Table of maximum shift of a host atom and outward shift of the neighbours for point defects in crystals that contain indium

The values below are maximum shift of a host atom and outward shift of the neighbours of 9 point defects in crystals that contain indium, computed with PBEsol as implemented in VASP 6.6.1.

| crystal | crystal structure | defect | max. shift of a host atom (Å) | mean outward shift of neighbours (Å) |
|---|---|---|---|---|
| YSc2InN4 | I-4m2 | Y-on-In antisite, cell of 32 atoms | 0.03 | -0.007 |
| AlIn3Sb2P2 | R3m | In vacancy (next to 1 P and 3 Sb), cell of 31 atoms | 0.58 | -0.521 |
| Na3In2Ag | Fd-3m | In vacancy, cell of 23 atoms | 0.13 | -0.029 |
| Y2Sc2InN5 | R3m | Y-on-Sc antisite (site 1 of 2), cell of 30 atoms | 0.08 | 0.067 |
| In4SbAsP2 | P-4m2 | In vacancy (next to 2 P and 2 Sb), −0.75% biaxial strain in the (001) plane, cell of 31 atoms | 0.63 | -0.460 |
| AlGa6InN8 | P-42m | N vacancy (next to 3 Ga and 1 In), cell of 31 atoms | 0.38 | -0.048 |
| In4Sb2AsP | Pmm2 | Sb vacancy (site 2 of 2), cell of 31 atoms | 0.73 | -0.301 |
| InAg3 | P-3m1 | Ag-on-In antisite, cell of 36 atoms | 0.05 | -0.032 |
| GaIn3N4 | P3m1 | In vacancy (site 1 of 3), cell of 31 atoms | 0.28 | 0.181 |

Of all entries, the In vacancy in GaIn3N4 has the largest outward shift of the neighbours, 0.181 Å, and the In vacancy in AlIn3Sb2P2 the smallest, -0.521 Å. As a tendency, maximum shift of a host atom and outward shift of the neighbours move in opposite directions across these crystals. The In vacancy in GaIn3N4 has a larger maximum shift of a host atom than the Ag-on-In antisite in InAg3 (0.28 Å against 0.05 Å), yet its outward shift of the neighbours is larger: 0.181 Å against -0.032 Å. The tendency also fails for the Sb vacancy in In4Sb2AsP relative to the In vacancy in AlIn3Sb2P2: despite a larger maximum shift of a host atom (0.73 Å against 0.58 Å), the Sb vacancy in In4Sb2AsP shows a larger outward shift of the neighbours, namely -0.301 Å against -0.521 Å. For the 3 crystals that contain antimony, the mean outward shift of the neighbours comes to -0.427 Å. The remaining crystals average 0.022 Å.